Results for crystals that contain nitrogen, volume per atom and density of states near the Fermi level

The table lists the volume per atom and density of states near the Fermi level of 8 crystals that contain nitrogen. All values were calculated with PBE in CP2K.

```
crystal	structure	volume per atom (Å³)	DOS within 0.2 eV of the Fermi level (states/eV per atom)
Ni4N	P-43m	10.876	0.94
Ti3MoN2	Imm2	12.588	0.70
Sc3NbN4	Pm-3m	11.130	0.21
Ba2Rh2N3F3	Fmm2	19.804	0.43
Ta2VCN2	Amm2	11.117	0.21
Hf2MoCN2	P3m1	11.451	0.33
Ti2VCN2	I4/mmm	9.463	0.42
V2PNO	P2/m	14.946	0.83
```

At the top of the range in volume per atom stands Ba2Rh2N3F3, with 19.804 Å³. At the bottom stands Ti2VCN2, with 9.463 Å³. For these crystals, the volume per atom cannot be told from the density of states near the Fermi level. No clear relation is found. A mean volume per atom of 10.677 Å³ is obtained for the 3 crystals that contain carbon. The remaining crystals give 13.869 Å³.